Listed below are the outward shift of the neighbours and maximum shift of a host atom of 11 point defects in crystals that contain phosphorus. All values were calculated with MACE-MPA-0 in MACE 0.3.16.

| crystal | crystal structure | defect | mean outward shift of neighbours (Å) | max. shift of a host atom (Å) |
|---|---|---|---|---|
| AlIn2As2P | Cm | P vacancy, cell of 35 atoms | -0.422 | 0.5 |
| In2AsP | R3m | As vacancy (site 1 of 2), cell of 31 atoms | -0.455 | 0.5 |
| Al2BP3 | P3m1 | Al vacancy (site 1 of 2), cell of 23 atoms | -0.243 | 0.3 |
| Ga5Sb2AsP2 | Cm | Ga-on-Sb antisite (site 2 of 2), cell of 30 atoms | -0.169 | 0.2 |
| BP | zinc blende | P-on-B antisite, cell of 32 atoms | 0.185 | 0.2 |
| Al2InP3 | Imm2 | Al-on-In antisite, cell of 30 atoms | -0.142 | 0.1 |
| AlGa2In2P5 | Cm | Ga-on-P antisite (next to 2 Al, 1 Ga and 1 In), cell of 30 atoms | 0.052 | 0.1 |
| AlGa2P3 | P3m1 | P-on-Al antisite (site 2 of 2), cell of 36 atoms | -0.083 | 0.1 |
| Ga2InP3 | I-4m2 | Ga vacancy, cell of 29 atoms | -0.105 | 0.1 |
| In4SbP3 | P3m1 | Sb-on-In antisite (site 3 of 4), cell of 32 atoms | 0.066 | 0.1 |
| AlP | NiAs type | P-on-Al antisite, cell of 72 atoms | -0.060 | 0.1 |

The P-on-B antisite in BP has the largest outward shift of the neighbours in the table (0.185 Å), and the As vacancy in In2AsP has the smallest outward shift of the neighbours (-0.455 Å). A larger maximum shift of a host atom mostly goes with a smaller outward shift of the neighbours. The P-on-B antisite in BP runs against this tendency: its maximum shift of a host atom is larger than that of the Al-on-In antisite in Al2InP3 (0.2 Å vs. 0.1 Å), but its outward shift of the neighbours is larger (0.185 Å vs. -0.142 Å). Averaged over the 3 crystals that contain arsenic, the outward shift of the neighbours is -0.349 Å. The remaining crystals average -0.041 Å.